This table holds the maximum atomic spin moment and gap between filled and empty levels of 7 point defects in crystals that contain sodium. The numbers come from WC calculations run in SIESTA. Before these calculations, the structures were relaxed with a different method, r2SCAN.

```
crystal    crystal structure                            defect  max. spin moment of an atom (μB)  gap between filled and empty levels (eV)
Na3BN2                P2_1/c  N interstitial, cell of 25 atoms                               0.4                                     0.804
Na2BiSbO4                 C2         N-doped, cell of 32 atoms                               0.3                                     0.288
NaTlO2                  R-3m         N-doped, cell of 28 atoms                               0.6                                     0.104
NaHS                  P2_1/m       H vacancy, cell of 35 atoms                               0.7                                     0.032
Na6BrClO2              Fm-3m        Se-doped, cell of 40 atoms                               0.2                                     0.000
NaLuS2                  R-3m        Bi-doped, cell of 28 atoms                               0.5                                     0.000
NaCrS2                  R-3m      Cr vacancy, cell of 27 atoms                               2.8                                     0.000
```

The Cr vacancy in NaCrS2 has the largest maximum atomic spin moment in the table, with 2.8 μB. Se-doped Na6BrClO2 has the smallest maximum atomic spin moment, with 0.2 μB. In this table, maximum atomic spin moment and gap between filled and empty levels show no clear relation.